Density of states near the Fermi level and mean nearest-neighbour distance of crystals of space group R-3m

I ran r2SCAN+rVV10 calculations in VASP for 8 crystals of space group R-3m and collected their density of states near the Fermi level and mean nearest-neighbour distance in the table below. I derived the mean atomic mass from each formula. It is not an output of the calculations.

| crystal | mean atomic mass (u) | DOS within 0.2 eV of the Fermi level (states/eV per atom) | mean nearest-neighbour distance (Å) |
|---|---|---|---|
| Bi | 209.0 | 0.1 | 3.0759 |
| AgBi2 | 175.3 | 0.5 | 3.0604 |
| AuPd | 151.7 | 0.6 | 2.8241 |
| NbAg | 100.4 | 0.8 | 2.8221 |
| NbS2 | 52.3 | 0.6 | 2.4751 |
| Ni3Pd | 70.6 | 1.2 | 2.4679 |
| NbO2 | 41.6 | 0.8 | 2.0674 |
| LiHg3O2 | 106.8 | 0.2 | 2.0363 |

Ni3Pd has the highest density of states near the Fermi level in the table, at 1.2 states/eV per atom, and Bi the lowest density of states near the Fermi level, at 0.1 states/eV per atom. Sorting the table by mean atomic mass puts most crystals in roughly the reverse order by density of states near the Fermi level, so a higher mean atomic mass usually means a lower density of states near the Fermi level. I find that NbAg and NbS2 break the tendency. NbAg has the higher mean atomic mass (100.4 u to 52.3 u), while its density of states near the Fermi level, 0.8 states/eV per atom, is higher than that of NbS2, 0.6 states/eV per atom.